The following table reports calculated values of the net spin moment per atom and mean nearest-neighbour distance for 9 crystals of space group Pmmm that contain nickel, obtained at the WC level in SIESTA 5.4.2.

| crystal | net moment per atom (μB) | mean nearest-neighbour distance (Å) |
|---|---|---|
| BaSrCoNiO5 | 0.467 | 2.042 |
| MnFeCoNi | 1.127 | 2.453 |
| FeNi3 | 1.129 | 2.458 |
| MnFe2CoNi8 | 1.289 | 2.458 |
| MnFe2Ni8Pd | 1.221 | 2.466 |
| MnFe2Ni8Pt | 1.226 | 2.468 |
| Ni3Pt | 0.579 | 2.471 |
| FeCoNiPd | 1.401 | 2.534 |
| FeCoNiPt | 1.405 | 2.550 |

- The data suggest that the net spin moment per atom is generally larger in crystals whose mean nearest-neighbour distance is larger.
- A counterexample is provided by Ni3Pt, whose mean nearest-neighbour distance is larger than that of MnFe2CoNi8 (2.471 Å against 2.458 Å) while its net spin moment per atom is smaller (0.579 μB against 1.289 μB).
- Although the mean nearest-neighbour distances of MnFe2Ni8Pt (2.468 Å) and Ni3Pt (2.471 Å) are almost equal, their net spin moments per atom differ markedly, at 1.226 μB and 0.579 μB.
- At one end of the range of mean nearest-neighbour distances stands FeCoNiPt with 2.550 Å, at the other BaSrCoNiO5 with 2.042 Å.